The table below gathers 11 oxygen interstitials in crystals that contain silicon and gives their density of states near the Fermi level and maximum shift of a host atom, all calculated with PBEsol in VASP 6.6.1.

```json
[
  {"crystal": "WSi4C5", "crystal structure": "R3m", "defect": "O interstitial, cell of 41 atoms", "DOS within 0.4 eV of the Fermi level (states/eV per atom)": 0.158, "max. shift of a host atom (Å)": 0.584},
  {"crystal": "Si2GeSnC2", "crystal structure": "P3m1", "defect": "O interstitial, cell of 25 atoms", "DOS within 0.4 eV of the Fermi level (states/eV per atom)": 0.102, "max. shift of a host atom (Å)": 0.544},
  {"crystal": "SiGe3Sn2", "crystal structure": "P3m1", "defect": "O interstitial, cell of 25 atoms", "DOS within 0.4 eV of the Fermi level (states/eV per atom)": 0.067, "max. shift of a host atom (Å)": 0.535},
  {"crystal": "CoNiSi4", "crystal structure": "R-3m", "defect": "O interstitial, cell of 25 atoms", "DOS within 0.4 eV of the Fermi level (states/eV per atom)": 0.180, "max. shift of a host atom (Å)": 0.491},
  {"crystal": "Si11C", "crystal structure": "Cm", "defect": "O interstitial, cell of 37 atoms", "DOS within 0.4 eV of the Fermi level (states/eV per atom)": 0.099, "max. shift of a host atom (Å)": 0.490},
  {"crystal": "Si3Ge2SnC2", "crystal structure": "R3m", "defect": "O interstitial, cell of 33 atoms", "DOS within 0.4 eV of the Fermi level (states/eV per atom)": 0.111, "max. shift of a host atom (Å)": 0.435},
  {"crystal": "Co2NiSi6", "crystal structure": "P-3m1", "defect": "O interstitial, cell of 37 atoms", "DOS within 0.4 eV of the Fermi level (states/eV per atom)": 0.244, "max. shift of a host atom (Å)": 0.359},
  {"crystal": "PdPtSi", "crystal structure": "I-4m2", "defect": "O interstitial, +3% biaxial strain in the (001) plane, cell of 25 atoms", "DOS within 0.4 eV of the Fermi level (states/eV per atom)": 0.342, "max. shift of a host atom (Å)": 0.244},
  {"crystal": "MoSiGe", "crystal structure": "I4mm", "defect": "O interstitial, cell of 28 atoms", "DOS within 0.4 eV of the Fermi level (states/eV per atom)": 0.179, "max. shift of a host atom (Å)": 0.221},
  {"crystal": "TaW3Si8", "crystal structure": "P4/mmm", "defect": "O interstitial, cell of 25 atoms", "DOS within 0.4 eV of the Fermi level (states/eV per atom)": 0.194, "max. shift of a host atom (Å)": 0.211},
  {"crystal": "Mg14SiSb", "crystal structure": "P-6m2", "defect": "O interstitial, cell of 33 atoms", "DOS within 0.4 eV of the Fermi level (states/eV per atom)": 0.351, "max. shift of a host atom (Å)": 0.157}
]
```

In most cases, the crystals with the higher density of states near the Fermi level turn out to be the ones with the smaller maximum shift of a host atom. The comparison between the O interstitial in WSi4C5 and the O interstitial in Si11C breaks the pattern. The density of states near the Fermi level is 0.158 states/eV per atom for the O interstitial in WSi4C5 and 0.099 states/eV per atom for the O interstitial in Si11C, but the maximum shift of a host atom of the O interstitial in WSi4C5, 0.584 Å, is larger than the 0.490 Å found for the O interstitial in Si11C. The O interstitial in SiGe3Sn2 has the lowest density of states near the Fermi level in the table (0.067 states/eV per atom), and the O interstitial in Mg14SiSb the highest (0.351 states/eV per atom).